The formation energy, mean nearest-neighbour distance and density of 14 crystals that contain nickel were calculated with MACE-MPA-0 in MACE and are listed below. The mean atomic mass follows directly from the formula and was not calculated.

```
crystal       structure  formation energy (eV/atom)  mean atomic mass (u)  mean nearest-neighbour distance (Å)  density (g/cm³)
Co2NiRuSi8         C2/m                       -0.42                  41.9                               2.3295              5.1
NiPt3Si3Ge           Pm                       -0.58                 100.1                               2.4191             11.2
LuNiPtSi2          I4mm                       -0.83                  97.0                               2.4591             10.2
Co3Ni            P4/mmm                        0.01                  58.9                               2.4838              8.9
Mn2GaCdNi4         R-3m                       -0.14                  65.8                               2.4877              8.3
FeCoNi5Pd        P4/mmm                       -0.01                  64.3                               2.5059              9.1
Co3Ni3Pd2            Pm                        0.08                  70.7                               2.5084              9.6
FeCo2Ni4Pt         P4mm                       -0.05                  75.4                               2.5134             10.7
Fe2Ni2Pt             Cm                       -0.07                  84.8                               2.5180             11.3
Mn2Fe2Ni3Pd        Pmmm                       -0.04                  63.0                               2.5486              8.5
Fe2CoNi3Pt2        C2/m                       -0.12                  92.1                               2.5983             12.1
ZrInNi2        P6_3/mmc                       -0.42                  80.9                               2.6025              8.2
Fe5Ni4AgPt2        Pmm2                       -0.02                  84.3                               2.6090             10.9
Ni3Sb        Cu3Au type                       -0.14                  74.5                               2.6338              9.6
```

No clear link between mean nearest-neighbour distance and formation energy is visible here. The mean nearest-neighbour distance of ZrInNi2, 2.6025 Å, is close to that of Fe5Ni4AgPt2, 2.6090 Å. Their formation energies, -0.42 eV/atom and -0.02 eV/atom, are not. Range of the mean nearest-neighbour distance: from 2.3295 Å for Co2NiRuSi8 to 2.6338 Å for Ni3Sb.